## Maximum zone-centre phonon frequency without LO shift, minimum optical phonon frequency, longitudinal speed of sound and mean nearest-neighbour distance of crystals that contain platinum

The table below lists the maximum zone-centre phonon frequency without LO shift, minimum optical phonon frequency, longitudinal speed of sound and mean nearest-neighbour distance of 16 crystals that contain platinum. I calculated all values with EAM in LAMMPS.

```
crystal      structure  max. phonon at Γ, no LO shift (cm⁻¹)  min. optical phonon at Γ (cm⁻¹)  longitudinal speed of sound (km/s)  mean nearest-neighbour distance (Å)
Cu3AgPt2          P3m1                                   255                               33                               3.808                               2.5944
FeCo6Pt7          C2/m                                   244                               48                               4.417                               2.6120
CoNiPt2           P3m1                                   295                               61                               4.287                               2.5173
NiCu7Ag2Pt2       Pmm2                                   252                               62                               3.783                               2.5698
AgAuPt2           C2/m                                   189                               65                               3.806                               2.7725
Al2Cu5Pt          R-3m                                   295                               68                               3.813                               2.5469
Fe2Pd9Pt        P4/mmm                                   224                               70                               4.765                               2.7042
CoNi2Pt2          Imm2                                   270                               76                               4.222                               2.4865
Fe3Co4Pd4Pt       Pmm2                                   261                               77                               4.847                               2.5975
Fe2CoPt           Cmcm                                   319                               79                               5.184                               2.4434
Pd3Pt2            C2/m                                   211                               84                               4.657                               2.7240
FePd2Pt           Pmmm                                   235                               92                               4.744                               2.6506
Co3Pt2            C2/m                                   247                              101                               4.436                               2.5488
AlCoNiPt          Pmm2                                   296                              103                               4.470                               2.6198
CoPdPt            I4mm                                   243                              109                               4.742                               2.6096
CoPdPt            Imm2                                   226                              110                               4.859                               2.6374
```

As a rule, where the minimum optical phonon frequency is higher, the longitudinal speed of sound is higher too. There are exceptions, such as Co3Pt2 and Fe2Pd9Pt: Co3Pt2 has the higher minimum optical phonon frequency (101 cm⁻¹ against 70 cm⁻¹), yet its longitudinal speed of sound is lower (4.436 km/s against 4.765 km/s).